## Films with (001) faces: electron affinity and ionisation energy

Collected here are 7 films with (001) faces together with their electron affinity and ionisation energy, as calculated in VASP with r2SCAN+D3(BJ). The crystal structures had been relaxed beforehand with a different method, r2SCAN.

| crystal | crystal structure | film | electron affinity (eV) | ionisation energy (eV) |
|---|---|---|---|---|
| CdO(001) | rock salt | 14.1 Å | 4.76 | 4.97 |
| Sb2O3(001) | Pccn | 10.8 Å | 3.29 | 5.37 |
| PbF2(001) | P4_12_12 | 6.0 Å | 1.70 | 6.27 |
| SiGeO4(001) | P-42_1m | 11.2 Å | 5.03 | 6.68 |
| CaSO4(001) | Cmcm | 10.5 Å | 1.12 | 7.46 |
| MgF2(001) | rutile | 7.5 Å | 1.27 | 8.16 |
| GeO2(001) | P4_12_12 | 9.0 Å | 5.58 | 8.34 |

Sorting the crystals by electron affinity leaves their ionisation energy without any recognisable pattern. Of the crystals in the table, GeO2(001) has the largest electron affinity, at 5.58 eV, while CaSO4(001) has the smallest, at 1.12 eV.